**Calculated ionisation energy, electron affinity and minimum direct gap for films that contain gallium**

The table below lists the ionisation energy, electron affinity and minimum direct gap of 11 films that contain gallium, calculated with PBE in GPAW. These calculations start from structures relaxed with PBEsol.

| crystal | crystal structure | film | ionisation energy (eV) | electron affinity (eV) | minimum direct gap (eV) |
|---|---|---|---|---|---|
| AlGaAsN(11-20) | P3m1 | 7.1 Å | 4.86 | 4.298 | 0.567 |
| GaInAsN(11-20) | P3m1 | 7.5 Å | 5.06 | 4.441 | 0.621 |
| GaIn2As3(100) | I-4m2 | 8.4 Å | 4.84 | 3.977 | 0.867 |
| GaCuSe2(110) | I-42d | 13.8 Å | 5.04 | 4.155 | 0.888 |
| GaInSbP(11-20) | P3m1 | 8.4 Å | 4.83 | 3.860 | 1.053 |
| Al2Ga2SbP2Cl3(100) | – | 10 Å, Sb at the surface | 5.05 | 3.702 | 1.427 |
| AlGaIn2P4(010) | Cm | 4.0 Å | 5.59 | 3.581 | 2.130 |
| Al2Ga2P2NCl3(100) | – | 10 Å, N at the surface | 6.50 | 4.301 | 2.217 |
| Al2GaInP4(010) | Cm | 3.9 Å | 5.77 | 3.736 | 2.220 |
| Ga2O3(0001) | R-3c | 6.7 Å | 7.30 | 4.137 | 3.212 |
| ScAlGa2O6(100) | – | 12 Å, Sc at the surface | 6.53 | 2.957 | 3.580 |

The ionisation energy and the minimum direct gap tend to rise together: where the ionisation energy is higher, the minimum direct gap is usually larger too. An exception: GaInAsN(11-20) has a higher ionisation energy than GaInSbP(11-20) (5.06 eV and 4.83 eV), but the minimum direct gap of GaInAsN(11-20), 0.621 eV, is smaller than that of GaInSbP(11-20), 1.053 eV.

Although the ionisation energy of Al2Ga2P2NCl3(100) (6.50 eV) nearly equals that of ScAlGa2O6(100) (6.53 eV), the minimum direct gap differs clearly, 2.217 eV for Al2Ga2P2NCl3(100) and 3.580 eV for ScAlGa2O6(100). For the 3 entries that contain arsenic, the ionisation energy averages 4.92 eV. For all other entries it averages 5.83 eV. At one end of the ionisation energy range stands Ga2O3(0001) with 7.30 eV. At the other end stands GaInSbP(11-20) with 4.83 eV.